We start from a table of 10 crystals that contain lithium. The columns give the transverse speed of sound, shear modulus and volume per atom, which were obtained from MACE-MPA-0 calculations run in MACE 0.3.16. Keep in mind that some of these crystals exist only on paper, and calculations of this kind cannot tell us whether all of them can be made.

```json
[
  {"crystal": "NaLiNb2O6 (Cmmm)", "transverse speed of sound (km/s)": 4.629, "shear modulus (GPa)": 91.32, "volume per atom (Å³)": 12.1},
  {"crystal": "LiZnN (half-Heusler)", "transverse speed of sound (km/s)": 4.077, "shear modulus (GPa)": 80.70, "volume per atom (Å³)": 9.8},
  {"crystal": "NaLiTa2O6 (R32)", "transverse speed of sound (km/s)": 3.510, "shear modulus (GPa)": 85.79, "volume per atom (Å³)": 11.6},
  {"crystal": "Li3AlGa2O6 (P31m)", "transverse speed of sound (km/s)": 3.496, "shear modulus (GPa)": 43.96, "volume per atom (Å³)": 10.9},
  {"crystal": "Li4ZrPbO6 (C2)", "transverse speed of sound (km/s)": 2.831, "shear modulus (GPa)": 42.97, "volume per atom (Å³)": 10.9},
  {"crystal": "LiCrRu2 (Heusler)", "transverse speed of sound (km/s)": 2.790, "shear modulus (GPa)": 68.59, "volume per atom (Å³)": 12.3},
  {"crystal": "LiTiSnSbO6 (R3)", "transverse speed of sound (km/s)": 2.661, "shear modulus (GPa)": 37.47, "volume per atom (Å³)": 12.3},
  {"crystal": "Li5PCl2 (P2/m)", "transverse speed of sound (km/s)": 2.513, "shear modulus (GPa)": 9.70, "volume per atom (Å³)": 18.5},
  {"crystal": "Na2Li4MnCl8 (I4/mmm)", "transverse speed of sound (km/s)": 2.442, "shear modulus (GPa)": 13.15, "volume per atom (Å³)": 20.7},
  {"crystal": "Cs4NaLi3Si2O8 (P1)", "transverse speed of sound (km/s)": 1.973, "shear modulus (GPa)": 15.59, "volume per atom (Å³)": 17.5}
]
```

Here the two properties run against each other: where the volume per atom is larger, the transverse speed of sound is usually lower. A departure from this is found for NaLiNb2O6 and Li3AlGa2O6. Although the volume per atom of NaLiNb2O6 is larger (12.1 Å³ versus 10.9 Å³), its transverse speed of sound is higher (4.629 km/s versus 3.496 km/s). If we sort by volume per atom, Na2Li4MnCl8 comes out on top with 20.7 Å³ and LiZnN ends up last with 9.8 Å³.